### Crystals of space group Pmm2 that contain molybdenum: mean nearest-neighbour distance and density of states near the Fermi level

We calculated the mean nearest-neighbour distance and density of states near the Fermi level of 16 crystals of space group Pmm2 that contain molybdenum with PBE. The runs were done in VASP 6.6.1. The table shows the results.

```
crystal,mean nearest-neighbour distance (Å),DOS within 0.2 eV of the Fermi level (states/eV per atom)
ScGa2Mo,2.80,0.73
IrMo3,2.73,1.06
VMo3P4,2.43,0.55
VMoN2,2.11,0.50
Ti2Mo2CN3,2.12,0.57
Nb2V3Mo3,2.65,1.03
WMo3C4,2.20,0.21
Ti2Nb3Mo3,2.74,1.27
CrRu6Mo,2.65,1.02
ZrHf2MoN4,2.21,0.35
TaReMo2P4,2.47,0.38
Al3Cu3WMo,2.62,0.52
TaW2MoP4,2.47,0.40
Ti2TaMoSi4,2.62,0.44
ZrVMo2Si4,2.56,0.60
WMoC2,2.20,0.19
```

- The largest value of the mean nearest-neighbour distance is 2.80 Å, for ScGa2Mo. The smallest is 2.11 Å, for VMoN2.
- Crystals with a higher density of states near the Fermi level mostly have a larger mean nearest-neighbour distance.
- Ti2Mo2CN3 is an exception. Its density of states near the Fermi level is higher than that of TaReMo2P4 (0.57 states/eV per atom against 0.38 states/eV per atom). But its mean nearest-neighbour distance is smaller: 2.12 Å against 2.47 Å.
- A further exception is VMoN2 compared with ZrHf2MoN4. The density of states near the Fermi level of VMoN2 is higher, 0.50 states/eV per atom compared with 0.35 states/eV per atom. Yet its mean nearest-neighbour distance, 2.11 Å, is smaller than the 2.21 Å of ZrHf2MoN4.